## Crystals of four elements: calculated band gap and effective electron mass

Using PBE+D3 in CP2K 2026.2, we calculate the band gap and effective electron mass for each of 10 crystals of four elements. The table shows the values. These calculations start from structures that we relax beforehand with PBE.

```
crystal              band gap (eV)  electron mass (mₑ)
Cd3HgSe2S2 (Cm)                0.3                0.04
Al2Ga2Sb3As (C2)               0.3                0.03
ZnHgSnTe3 (P3m1)               0.4                0.12
Al2Ga2InAs5 (Cm)               0.5                0.04
Bi3SbTe5Se (Cm)                0.5                0.14
Al6GaSbAs6 (Imm2)              1.0                0.10
Cs2NaAuCl6 (I4/mmm)            1.1                1.80
SiGeSn2O8 (I-4)                1.3                0.19
Al3Ga2InN6 (Cm)                2.0                0.23
BaMgC2O6 (R-3m)                4.1                0.98
```

In most cases, a larger band gap goes with a larger effective electron mass. The tendency does not hold for Al3Ga2InN6 and Cs2NaAuCl6. Although Al3Ga2InN6 has the larger band gap of the two, 2.0 eV against 1.1 eV, its effective electron mass of 0.23 mₑ is smaller than the 1.80 mₑ of Cs2NaAuCl6. Al2Ga2Sb3As gives the smallest effective electron mass we find in this table, 0.03 mₑ, while Cs2NaAuCl6 gives the largest effective electron mass, 1.80 mₑ.